The density of states near the Fermi level and Fermi velocity of crystals of space group P3m1

This table holds calculated values, not measured ones: the density of states near the Fermi level and Fermi velocity of 10 crystals of space group P3m1, obtained with WC in SIESTA. All structures come from an earlier relaxation with PBE. I did not calculate the mean atomic mass. It comes directly from the chemical formula.

| crystal | mean atomic mass (u) | DOS within 0.2 eV of the Fermi level (states/eV per atom) | mean Fermi velocity (×10⁵ m/s) |
|---|---|---|---|
| NbMoCN | 53.7 | 0.3 | 3.339 |
| MnNiTeSe | 80.1 | 0.5 | 3.900 |
| AlCoCu | 49.8 | 0.9 | 2.499 |
| NbRuCN | 55.0 | 0.6 | 3.022 |
| InCuSeS | 72.3 | 0.2 | 2.586 |
| AlCoNi | 48.2 | 1.0 | 2.173 |
| AlCoAg | 64.6 | 0.8 | 2.975 |
| MnZnTeSe | 81.7 | 0.3 | 3.372 |
| MnCdTeSe | 93.5 | 0.2 | 2.964 |
| ZnCuSeS | 60.0 | 0.5 | 3.895 |

If I take the 3 crystals that contain cobalt, their densities of states near the Fermi level average 0.9 states/eV per atom. For the rest of the table the average is 0.4 states/eV per atom. A higher density of states near the Fermi level usually goes with a lower mean atomic mass here. Compare AlCoAg with NbMoCN. Although AlCoAg has the higher density of states near the Fermi level, 0.8 states/eV per atom against 0.3 states/eV per atom, its mean atomic mass of 64.6 u is higher than that of NbMoCN, 53.7 u. The same kind of exception occurs with MnZnTeSe and InCuSeS. Although MnZnTeSe has a higher density of states near the Fermi level (0.3 states/eV per atom, versus 0.2 states/eV per atom for InCuSeS), its mean atomic mass is higher, namely 81.7 u versus 72.3 u.